Calculations with PBEsol, performed in the unnamed plane-wave code, provide the maximum atomic spin moment, defect formation energy and outward shift of the neighbours of 6 point defects in crystals that contain indium, which are shown in the table.

| crystal | crystal structure | defect | max. spin moment of an atom (μB) | defect formation energy (eV) | mean outward shift of neighbours (Å) |
|---|---|---|---|---|---|
| Ga2InN3 | Cm | Ga vacancy (site 1 of 4), cell of 23 atoms | 0.5 | 7.6 | 0.210 |
| Al2GaInN4 | Cm | Ga vacancy (site 1 of 2), cell of 31 atoms | 0.5 | 7.4 | 0.184 |
| Sc3Al3GaIn4BN12 | P3 | In vacancy (site 3 of 4), cell of 23 atoms | 0.6 | 6.2 | 0.015 |
| Cr4InAgSe8 | F-43m | Ag-on-Cr antisite, cell of 28 atoms | 2.8 | 1.7 | 0.138 |
| In2CS | P3m1 | S-on-In antisite (4-fold site), cell of 36 atoms | 0.1 | 1.0 | 0.133 |
| MnInCu4 | P6_3mc | Cu-on-Mn antisite, cell of 36 atoms | 3.9 | −0.1 | −0.008 |

In this set, the Ga vacancy in Ga2InN3 stands at the top in defect formation energy, with 7.6 eV, and the Cu-on-Mn antisite in MnInCu4 at the bottom, with −0.1 eV. In general, the outward shift of the neighbours is larger where the defect formation energy is higher, with some exceptions. A case that does not fit is that of the In vacancy in Sc3Al3GaIn4BN12 and the Ag-on-Cr antisite in Cr4InAgSe8. The defect formation energy is 6.2 eV for the In vacancy in Sc3Al3GaIn4BN12 and 1.7 eV for the Ag-on-Cr antisite in Cr4InAgSe8, and the outward shift of the neighbours is 0.015 Å and 0.138 Å, so the crystal with the higher defect formation energy here has the smaller outward shift of the neighbours. The 3 crystals that contain gallium have a mean defect formation energy of 7.1 eV, compared with 0.9 eV for the others.